# Volume per atom, lattice parameter c and density across a set of crystals with the wurtzite structure

Each row of the table is one of 11 crystals with the wurtzite structure, and the columns give the volume per atom, lattice parameter c and density. These values were obtained by calculation with CHGNet 0.3.0 in the chgnet package.

```
crystal,volume per atom (Å³),c (Å),density (g/cm³)
CdTe,36.561,7.69,5.45
GaSb,29.825,7.35,5.33
ZnTe,29.636,7.26,5.41
SiSn,27.755,7.02,4.39
GaAs,23.967,6.74,5.01
GaP,20.821,6.37,4.02
ZnS,20.282,6.32,3.99
SnC,16.469,5.89,6.59
GaN,11.674,5.21,5.95
MnN,9.918,5.11,5.77
BN,5.966,4.22,3.45
```

Scanning the density column, you will find the largest value for SnC, at 6.59 g/cm³, and the smallest for BN, at 3.45 g/cm³. The density and the lattice parameter c do not follow each other in any clear way across these crystals.